8 crystals with the fluorite structure that contain hydrogen are listed below with their lattice parameter a and elastic constant C11. All values were calculated with PET-OMAD-S in UPET.

| crystal | a (Å) | C11 (GPa) |
|---|---|---|
| LaH2 | 5.59 | 47.7 |
| BaH2 | 6.24 | 52.1 |
| SrH2 | 5.79 | 64.1 |
| CaH2 | 5.35 | 92.1 |
| ScH2 | 4.72 | 154.6 |
| NbH2 | 4.52 | 184.6 |
| VH2 | 4.16 | 206.1 |
| LuH2 | 4.97 | 236.2 |

In most cases, the lattice parameter a is smaller where the elastic constant C11 is higher. LuH2 has a higher elastic constant C11 than NbH2 (236.2 GPa against 184.6 GPa). Its lattice parameter a is nevertheless larger: 4.97 Å against 4.52 Å.